### Computed shear modulus, mean nearest-neighbour distance, density and transverse speed of sound in crystals of three elements

The following table gives the shear modulus, mean nearest-neighbour distance, density and transverse speed of sound of 9 crystals of three elements. Every value in it was calculated with SevenNet-0 in SevenNet 0.13.0.

```
crystal   structure  shear modulus (GPa)  mean nearest-neighbour distance (Å)  density (g/cm³)  transverse speed of sound (km/s)
Hg2SnF6       P-31m                  9.2                                2.345              6.6                             1.176
In2AsP       Pmn2_1                 22.6                                2.596              5.0                             2.122
TiTa2Al9       C2/m                 26.1                                2.703              5.7                             2.148
SrPbF4         R-3m                 27.5                                2.543              5.9                             2.155
ZrZnO3          R-3                 28.8                                2.065              5.6                             2.268
LuHS         P4/nmm                 41.3                                2.434              8.0                             2.276
Ti3VO8           Cm                 49.9                                1.855              3.7                             3.691
Nb6AlSb      F4_132                 62.4                                2.711              8.0                             2.788
YAlO3          Imma                 86.6                                1.978              5.2                             4.075
```

- The shear modulus ranges from 9.2 GPa for Hg2SnF6 up to 86.6 GPa for YAlO3.
- On the whole, crystals with a higher transverse speed of sound also have a higher shear modulus, though the rule is not strict.
- I would point to Ti3VO8 and Nb6AlSb as a case that goes against this. Although Ti3VO8 has the higher transverse speed of sound (3.691 km/s, compared with 2.788 km/s), its shear modulus (49.9 GPa) is lower than that of Nb6AlSb (62.4 GPa).
- If I average the shear modulus over the 3 crystals that contain aluminium, I get 58.4 GPa. For the rest the mean is 29.9 GPa.